Maximum atomic spin moment and distance to the site's neighbours of point defects in crystals that contain indium

For 8 point defects in crystals that contain indium we calculated the maximum atomic spin moment and distance to the site's neighbours with r2SCAN+D3(BJ), using the unnamed code. The results are collected in the table below.

<table>
<tr><th>crystal</th><th>crystal structure</th><th>defect</th><th>max. spin moment of an atom (μB)</th><th>mean distance to neighbours (Å)</th></tr>
<tr><td>In2CdO4</td><td>spinel</td><td>Zn-doped, cell of 56 atoms</td><td>0.12</td><td>2.0961</td></tr>
<tr><td>AlInO3</td><td>P6_3/mmc</td><td>Mg-doped, cell of 30 atoms</td><td>0.14</td><td>2.0253</td></tr>
<tr><td>InSe</td><td>P-6m2</td><td>Sr-doped, cell of 32 atoms</td><td>0.16</td><td>2.9816</td></tr>
<tr><td>GaInF6</td><td>R-3</td><td>Cd-doped, cell of 32 atoms</td><td>0.18</td><td>2.1429</td></tr>
<tr><td>InGaZnO4</td><td>R3m</td><td>P-doped, cell of 28 atoms</td><td>0.28</td><td>2.3866</td></tr>
<tr><td>GaInO3</td><td>R3c</td><td>12.5% Zn</td><td>0.11</td><td>2.0826</td></tr>
<tr><td>In2SeS</td><td>P6_3mc</td><td>N-doped, cell of 32 atoms</td><td>0.51</td><td>2.1662</td></tr>
<tr><td>InHgAsSe</td><td>R3m</td><td>Ti-doped, cell of 28 atoms</td><td>0.75</td><td>2.4943</td></tr>
</table>

- In most rows, a larger maximum atomic spin moment is paired with a larger distance to the site's neighbours. Treat this as a tendency, not a rule.
- A counterexample: N-doped In2SeS (maximum atomic spin moment 0.51 μB, distance to the site's neighbours 2.1662 Å) and Sr-doped InSe (maximum atomic spin moment 0.16 μB, distance to the site's neighbours 2.9816 Å). The maximum atomic spin moment of N-doped In2SeS is larger, yet its distance to the site's neighbours is smaller.
- The largest maximum atomic spin moment in the table belongs to Ti-doped InHgAsSe, and the smallest maximum atomic spin moment belongs to GaInO3 with 12.5% Zn.